A comparison of band gap and effective hole mass in crystals that contain selenium

The 6 crystals that contain selenium considered here were each calculated with PBE+D3, using CP2K 2026.2, and their band gap and effective hole mass are collected in the table. All structures were first relaxed using r2SCAN, and the present calculations were performed on these relaxed structures. The band gaps obtained with PBE+D3 are, as a rule, smaller than measured band gaps.

```
crystal   structure  band gap (eV)  hole mass (mₑ)
Mg3SeS2          R3           2.98            0.65
Zn3SeS2          R3           1.79            0.37
Ga2CdSe4        I-4           1.46            0.33
Zn4Te3Se      I-42m           1.13            0.19
Cd3SeS2          R3           0.88            0.27
Cd4Te3Se      I-42m           0.58            0.14
```

The largest effective hole mass in the table belongs to Mg3SeS2, with 0.65 mₑ. At the other end of the range lies Cd4Te3Se, with 0.14 mₑ. A positive relation between effective hole mass and band gap is apparent. Crystals whose effective hole mass is larger generally have a larger band gap, though not in every case. Cd3SeS2 and Zn4Te3Se go against this tendency. Cd3SeS2 has the larger effective hole mass of the two (0.27 mₑ against 0.19 mₑ). Yet its band gap is smaller: 0.88 eV against 1.13 eV.